## Table of volume per atom and density for crystals that contain zinc

Calculations with MACE-MPA-0 in MACE 0.3.16 gave the volume per atom and density shown here for 16 crystals that contain zinc. Mean atomic masses are taken from the formulas, not from the calculations.

| crystal | mean atomic mass (u) | volume per atom (Å³) | density (g/cm³) |
|---|---|---|---|
| Mg3ZnSi4N8 (P1) | 22.7 | 10.81 | 3.48 |
| Na2ZnSiO4 (C222_1) | 25.4 | 13.34 | 3.17 |
| Na2ZnO2 (Ibam) | 28.7 | 13.88 | 3.43 |
| MgZn3O4 (Cmc2_1) | 35.6 | 12.33 | 4.79 |
| MgZn2CdGe2O8 (Imm2) | 38.6 | 11.57 | 5.54 |
| ZnAlGa3CdO8 (R3m) | 38.7 | 11.09 | 5.80 |
| Zn2SO (P-4m2) | 44.7 | 15.85 | 4.68 |
| CaZnCd2O4 (P1) | 49.3 | 15.94 | 5.13 |
| ZnCr2Ni3 (P4/mmm) | 57.6 | 11.50 | 8.32 |
| ZnFe2Ni3 (P4/mmm) | 58.9 | 11.64 | 8.40 |
| CdZnS2 (Ima2) | 60.5 | 23.09 | 4.35 |
| ZnCd3S4 (P-43m) | 66.4 | 24.61 | 4.48 |
| NbZn3 (Cu3Au type) | 72.3 | 15.35 | 7.82 |
| BaCaZn2Ge2 (P-6m2) | 75.6 | 25.19 | 4.98 |
| SrZn2SbAs (P3m1) | 83.0 | 25.47 | 5.41 |
| Zn3BiAs2P (P-6m2) | 83.7 | 27.83 | 5.00 |

Mg3ZnSi4N8 has the smallest volume per atom in the table, at 10.81 Å³. The largest volume per atom, 27.83 Å³, is found for Zn3BiAs2P. The table shows a tendency for the mean atomic mass to be higher in crystals whose volume per atom is larger. The tendency does not hold in every case. Compare Na2ZnO2 and ZnCr2Ni3: the former has the larger volume per atom (13.88 Å³ against 11.50 Å³), but its mean atomic mass is lower (28.7 u against 57.6 u). A further exception is Na2ZnSiO4: its volume per atom is larger than that of ZnAlGa3CdO8 (13.34 Å³ against 11.09 Å³), yet its mean atomic mass is lower (25.4 u against 38.7 u). For the 3 entries that contain magnesium, the mean volume per atom is 11.57 Å³, compared with 18.06 Å³ for all other entries.